Calculated maximum gap near the Fermi level and change in volume per atom for point defects in crystals that contain phosphorus

For 12 point defects in crystals that contain phosphorus the calculated maximum gap near the Fermi level and change in volume per atom are given below. The calculations used r2SCAN and were run in the unnamed plane-wave code.

| crystal | crystal structure | defect | max. gap near the Fermi level (eV) | change in volume (%) |
|---|---|---|---|---|
| SrCd2AsP | P4mm | 8.33% Ag | 1.119 | -0.7 |
| Al2Ga4AsP5 | Pmm2 | 6.25% Cd | 1.635 | 0.9 |
| BP | wurtzite | Cl-doped, cell of 72 atoms | 0.463 | 0.9 |
| Al4As3P | Amm2 | Te-doped, cell of 64 atoms | 1.728 | 0.9 |
| Al4SbAsP2 | Pm | Se-doped, cell of 32 atoms | 0.856 | 0.1 |
| Cu3PSe4 | Pmn2_1 | Sn-doped, cell of 32 atoms | 0.210 | 2.5 |
| BaCuSi2P3 | P2_1/m | Ni-doped, cell of 42 atoms | 0.627 | -1.3 |
| AlGaIn2As2P2 | Fmm2 | Pb-doped, cell of 32 atoms | 0.458 | 2.9 |
| GaIn4P5 | R3m | Zn-doped, cell of 30 atoms | 0.887 | -1.9 |
| MgGeP2 | I-42d | 12.5% Pb | 1.477 | 2.3 |
| AuPO4 | C2/c | 6.25% Se | 2.290 | 9.8 |
| Zn3P2 | P4_2/nmc | Ge-doped, cell of 40 atoms | 0.375 | 0.4 |

Sorting by change in volume per atom does not bring the maximum gaps near the Fermi level into any recognisable order. The change in volume per atom is largest for AuPO4 with 6.25% Se, with 9.8 %, and smallest for Zn-doped GaIn4P5, with -1.9 %.